## Table of minimum direct gap, volume per atom and density: crystals of two elements

The table below lists the minimum direct gap, volume per atom and density of 11 crystals of two elements, calculated at the PBE+D3 level with Quantum ESPRESSO 7.5. Mean atomic masses are taken from the formulae rather than from the calculations.

```
crystal  structure  mean atomic mass (u)  minimum direct gap (eV)  volume per atom (Å³)  density (g/cm³)
SrSe     rock salt                 83.30                    2.769                  30.4             4.55
NaBr     rock salt                 51.45                    4.174                  26.5             3.23
ZnO      rock salt                 40.69                    2.156                  10.0             6.77
KS           P-62m                 35.58                    1.817                  30.7             1.93
NaS          P-62m                 27.52                    1.689                  22.2             2.06
KCl      rock salt                 37.27                    5.051                  32.4             1.91
ZnS       wurtzite                 48.72                    2.237                  19.5             4.16
HgO           Pnma                108.29                    1.639                  17.8            10.13
GeS2      P4_2/nmc                 45.58                    1.260                  22.9             3.31
GaN      rock salt                 41.87                    2.631                   9.5             7.29
NaCl     rock salt                 29.22                    5.066                  22.7             2.14
```

Broadly, density and volume per atom move in opposite directions: where the density is higher, the volume per atom is usually smaller. SrSe and NaS are an exception: the density of SrSe is higher (4.55 g/cm³ against 2.06 g/cm³), but its volume per atom of 30.4 Å³ is larger than that of NaS (22.2 Å³). Although SrSe has more volume per atom than NaS, it is denser. The reason is its higher mean atomic mass, 83.30 u compared with 27.52 u.